# Minimum direct gaps of crystals of four elements

Calculations with GLLB-SC, run in GPAW, gave the minimum direct gaps of 15 crystals of four elements, which are listed in the table. Structural relaxation had been carried out earlier with PBEsol, and the relaxed structures were used as given. No calculation was needed for the mean atomic mass, which followed from the formula.

```
crystal      structure  mean atomic mass (u)  minimum direct gap (eV)
In2SiGeO7           Cm                  40.2                      5.0
Cs2LiVS4          Fddd                  56.5                      2.7
HfTiSe2S2           C2                  74.7                      2.8
Zn6Te2SeS3        Pmm2                  68.6                      2.1
ZrSiGe2O8         Cmmm                  32.7                      4.4
ZnCd3Se2S2          Cm                  78.1                      2.0
ZnPbPF          P4/nmm                  80.6                      1.2
BaSr2Ti3O9       P-3m1                  40.0                      4.1
SrCaTi2O6         Cmcm                  31.9                      4.2
Al2Ga3InN6        P3m1                  38.5                      2.0
Na2In2GeS6          Cc                  49.1                      4.0
Mg2Cd2Te3Se       Fmm2                  91.9                      2.6
Ba2ZrHfO6       P4/mmm                  64.0                      6.5
LiBiTeSe        Pmn2_1                 105.6                      1.8
AlInSbAs           R3m                  84.6                      0.4
```

A larger minimum direct gap tended to go with a lower mean atomic mass in this set. The tendency did not hold for Ba2ZrHfO6 and Al2Ga3InN6. Although the minimum direct gap of Ba2ZrHfO6 was larger (6.5 eV, compared with 2.0 eV), its mean atomic mass came out higher (64.0 u, compared with 38.5 u).